Below you'll find density of states near the Fermi level and work function for 12 films with (100) faces. These are calculated values. I used Quantum ESPRESSO with PBE.

| crystal | crystal structure | film | DOS within 0.2 eV of the Fermi level (states/eV per atom) | work function (eV) |
|---|---|---|---|---|
| Zr2HfN3(100) | C2/m | 20.6 Å | 0.35 | 2.3 |
| Cu6Pt(100) | C2/m | 4.3 Å | 0.40 | 4.7 |
| PdSi(100) | – | 11 Å, Si at the surface | 0.41 | 4.8 |
| Au3Bi(100) | Pmmn | 7.0 Å | 0.44 | 4.5 |
| ZrPtGe2(100) | Pmn2_1 | 6.2 Å | 0.50 | 4.3 |
| TiNbB2(100) | Pmn2_1 | 9.3 Å | 0.54 | 3.9 |
| AlNi3Si2(100) | – | 8 Å, Al at the surface | 0.57 | 4.2 |
| ZrAl3(100) | – | 8 Å, Al at the surface | 0.68 | 4.2 |
| Hf2AlNi2(100) | P4/mbm | 7.0 Å | 0.77 | 3.9 |
| CoGe(100) | C2/m | 5.8 Å | 0.88 | 4.4 |
| CoCu(100) | C2/m | 8.2 Å | 0.89 | 4.9 |
| NiCu2(100) | C2/m | 7.6 Å | 1.05 | 4.4 |

In this set, work function and density of states near the Fermi level look unrelated.